# Crystals that contain selenium: minimum direct gaps

We calculate the minimum direct gaps of 10 crystals that contain selenium with TASK, using VASP, and collect the results below. Before these runs, PBEsol relaxes each crystal structure. We take the mean atomic mass from the formula. It is not a calculation result.

```
crystal,structure,minimum direct gap (eV),mean atomic mass (u)
LiAgSe,half-Heusler,1.230,65
ZnSe,P6_3mc,2.963,72
Zn5Te2Se2S,R3m,1.843,77
Hf2SeN2,Immm,2.897,93
ZnHgSeS,P3m1,1.332,94
Cd5Te2Se2S,R3m,1.394,101
Tl3AsSe3,R3m,1.339,132
Tl3SbSe3,R3m,1.868,139
ZnPb4Te4Se,R3m,1.489,148
Tl3BiSe3,R3m,1.554,151
```

The minimum direct gap ranges from 1.230 eV for LiAgSe up to 2.963 eV for ZnSe. In this set the mean atomic mass does not follow the minimum direct gap in any clear way. The minimum direct gap hardly separates Zn5Te2Se2S (1.843 eV) from Tl3SbSe3 (1.868 eV), while the mean atomic mass does: 77 u against 139 u. Replacing one element by the next in its group gives no consistent change in minimum direct gap: Tl3AsSe3 1.339 eV, Tl3SbSe3 1.868 eV, Tl3BiSe3 1.554 eV.